**Point defects in crystals that contain bismuth: maximum atomic spin moment and distance to the site's neighbours**

Calculated data: maximum atomic spin moment and distance to the site's neighbours of 9 point defects in crystals that contain bismuth. Method: r2SCAN+D3(BJ). Program: VASP.

\begin{tabular}{lrrrr}
\hline
crystal & crystal structure & defect & max. spin moment of an atom (μB) & mean distance to neighbours (Å) \\
\hline
BiSCl & Pnma & 12.5\% P & 0.328 & 2.6822 \\
Bi2S3 & R-3m & 4.76\% Sb & 0.156 & 2.9863 \\
CuBiSCl2 & Cmcm & 25\% Zr & 0.631 & 2.6789 \\
BiSbTeSe2 & R3m & 25\% Ti & 0.847 & 2.7657 \\
BiSb3Te5Se & R3m & Ti-doped, cell of 30 atoms & 0.944 & 2.8714 \\
BiBr3 & C2/m & Sn-doped, cell of 32 atoms & 0.279 & 2.7924 \\
BiI & C2/m & Si-doped, cell of 24 atoms & 0.196 & 2.7153 \\
BiSeI & Pnma & Te-doped, cell of 24 atoms & 0.434 & 3.1241 \\
BiSBr & Pnma & Ge-doped, cell of 24 atoms & 0.276 & 2.6856 \\
\hline
\end{tabular}

Distance to the site's neighbours ranges from 2.6789 Å for CuBiSCl2 with 25% Zr to 3.1241 Å for Te-doped BiSeI. There is no clear link between distance to the site's neighbours and maximum atomic spin moment here. For CuBiSCl2 with 25% Zr and Ge-doped BiSBr, the distance to the site's neighbours is close (2.6789 Å, 2.6856 Å). The maximum atomic spin moment is 0.631 μB for CuBiSCl2 with 25% Zr and 0.276 μB for Ge-doped BiSBr. Split the table by whether the crystals contain selenium. The 3 that do have a mean distance to the site's neighbours of 2.9204 Å. The others average 2.7568 Å.